Here we compare 10 crystals of space group P2_1/c. For each one the table gives the mean nearest-neighbour distance, minimum optical phonon frequency, Young's modulus and transverse speed of sound. The values come from PET-OMAD-S calculations in UPET.

| crystal | mean nearest-neighbour distance (Å) | min. optical phonon at Γ (cm⁻¹) | Young's modulus (GPa) | transverse speed of sound (km/s) |
|---|---|---|---|---|
| CdP4 | 2.275 | 24.1 | 60.63 | 2.41 |
| MgBeTe4 | 2.681 | 54.6 | 76.28 | 2.26 |
| Pt5Te4 | 2.578 | 45.0 | 95.80 | 1.65 |
| MgBeSe4 | 2.439 | 84.8 | 102.63 | 2.87 |
| MgBeS4 | 2.197 | 95.6 | 122.30 | 4.21 |
| Pt5S4 | 2.340 | 51.8 | 158.23 | 2.18 |
| RuP4 | 2.216 | 178.3 | 238.61 | 4.43 |
| RuAsS | 2.325 | 133.6 | 248.96 | 3.74 |
| TiO2 | 1.910 | 136.6 | 256.47 | 4.64 |
| OsAsS | 2.343 | 122.9 | 272.87 | 3.30 |

The table shows a trend. The Young's modulus is usually higher in crystals whose minimum optical phonon frequency is higher. An exception is RuP4 against OsAsS. Its minimum optical phonon frequency is higher (178.3 cm⁻¹ against 122.9 cm⁻¹), yet its Young's modulus is lower (238.61 GPa against 272.87 GPa). We see the same break with MgBeSe4 and Pt5S4. For MgBeSe4, the minimum optical phonon frequency is 84.8 cm⁻¹ and the Young's modulus is 102.63 GPa. For Pt5S4, the minimum optical phonon frequency is 51.8 cm⁻¹ and the Young's modulus is 158.23 GPa. So MgBeSe4 has the higher minimum optical phonon frequency, yet its Young's modulus is lower.